**Calculated Fermi velocities for crystals of three elements**

The table lists the Fermi velocities of 16 crystals of three elements, calculated with RPBE in VASP. The crystal structures were relaxed beforehand with PBE. The mean atomic mass follows from the formula of each crystal and therefore does not depend on the calculations.

| crystal | mean atomic mass (u) | mean Fermi velocity (×10⁵ m/s) |
|---|---|---|
| ScVC2 (R-3m) | 30.0 | 4.0 |
| ZrTiN2 (R-3m) | 41.8 | 6.6 |
| TiMoN2 (P3m1) | 43.0 | 2.4 |
| Ti2BrN (P-6m2) | 47.4 | 2.5 |
| Ti2AlAs (Imm2) | 49.4 | 2.4 |
| ZrMoN2 (P-6m2) | 53.8 | 4.4 |
| TiWN2 (P-3m1) | 64.9 | 4.1 |
| TaNbC2 (R-3m) | 74.5 | 7.3 |
| InNiCu (P3m1) | 79.0 | 5.7 |
| InCuAg (P3m1) | 95.4 | 10.6 |
| MnAlAu2 (Heusler) | 119.0 | 8.0 |
| NiAu2Sn (F-43m) | 142.8 | 6.1 |
| Hf2CuPt (P4/mmm) | 153.9 | 3.5 |
| Au2PdSn (F-43m) | 154.8 | 8.9 |
| AgAu2Sn (F-43m) | 155.1 | 9.4 |
| InAu2Sn (F-43m) | 156.9 | 11.2 |

There is a general tendency for the mean atomic mass to be higher where the Fermi velocity is higher. ZrTiN2 and Hf2CuPt run against this tendency. Although the Fermi velocity of ZrTiN2 is higher, 6.6 ×10⁵ m/s as against 3.5 ×10⁵ m/s, its mean atomic mass (41.8 u) is lower than that of Hf2CuPt (153.9 u). Averaged over the 5 crystals that contain gold, the Fermi velocity is 8.7 ×10⁵ m/s, compared with 4.9 ×10⁵ m/s for the rest.